Listed here are 13 films with (11-20) faces together with their mean nearest-neighbour distance and surface energy. The values come from PET-MAD-S 1.6 calculations run in UPET 0.3.1.

```
crystal	crystal structure	film	mean nearest-neighbour distance (Å)	surface energy (J/m²)
CdSnTe2(11-20)	R-3m	8.7 Å	2.860	0.2
SnPb2Se3(11-20)	P-3m1	6.4 Å	2.825	0.6
GaInBi2(11-20)	R-3m	4.3 Å	2.824	0.3
InAg(11-20)	WC type	4.8 Å	2.793	0.7
AlAg(11-20)	R-3m	10.4 Å	2.743	1.1
Cd2PI(11-20)	R3m	8.7 Å	2.571	0.3
In2AsP(11-20)	R3m	8.5 Å	2.554	0.6
ZnHgTeSe(11-20)	P3m1	6.5 Å	2.508	0.3
AlBBiAs(11-20)	R3m	7.9 Å	2.221	0.8
NbN(11-20)	NiAs type	9.0 Å	2.141	2.6
TaNbC2(11-20)	P-6m2	4.5 Å	2.116	3.0
GaInN2(11-20)	R3m	8.4 Å	1.953	1.5
CoPdO2(11-20)	R-3m	5.6 Å	1.872	2.0
```

On the whole, the surface energy and the mean nearest-neighbour distance move in opposite directions: a higher surface energy mostly goes with a smaller mean nearest-neighbour distance. The trend does not hold for InAg(11-20) and ZnHgTeSe(11-20). Although InAg(11-20) has a higher surface energy (0.7 J/m² versus 0.3 J/m²), its mean nearest-neighbour distance is larger, at 2.793 Å compared with 2.508 Å. At 3.0 J/m², the surface energy of TaNbC2(11-20) is the highest in the set. At the other end is CdSnTe2(11-20), with 0.2 J/m².